### Computed density and volume per atom of crystals of three elements

We calculated density and volume per atom for 9 crystals of three elements. The method was PBE. The program was VASP 6.6.1. The results are listed below. The mean atomic mass is not a result of the calculations. It follows from the formula.

| crystal | density (g/cm³) | mean atomic mass (u) | volume per atom (Å³) |
|---|---|---|---|
| MgZn2O3 (P-4m2) | 4.9 | 34 | 11.47 |
| Sc4BP3 (P-3m1) | 3.2 | 35 | 18.15 |
| Li2GaC6 (F-43m) | 2.4 | 17 | 12.06 |
| Rb2ZrH4 (P-4m2) | 2.9 | 38 | 21.74 |
| Be2CdS (P-4m2) | 3.9 | 41 | 17.30 |
| ZnBe4Te (Cmmm) | 3.8 | 38 | 16.86 |
| LuY3O2 (P4mm) | 5.9 | 79 | 22.26 |
| Ba3TeC3 (Pm-3m) | 3.6 | 82 | 38.04 |
| Al2GaN3 (I4/mmm) | 5.2 | 28 | 8.88 |

Where the mean atomic mass is higher, the volume per atom is usually larger too. Compare Be2CdS with Rb2ZrH4. The mean atomic mass of Be2CdS, 41 u, is higher than the 38 u of Rb2ZrH4. The volume per atom of Be2CdS, 17.30 Å³, is smaller than the 21.74 Å³ of Rb2ZrH4. This goes against the tendency. The volume per atom ranges from 8.88 Å³ for Al2GaN3 to 38.04 Å³ for Ba3TeC3.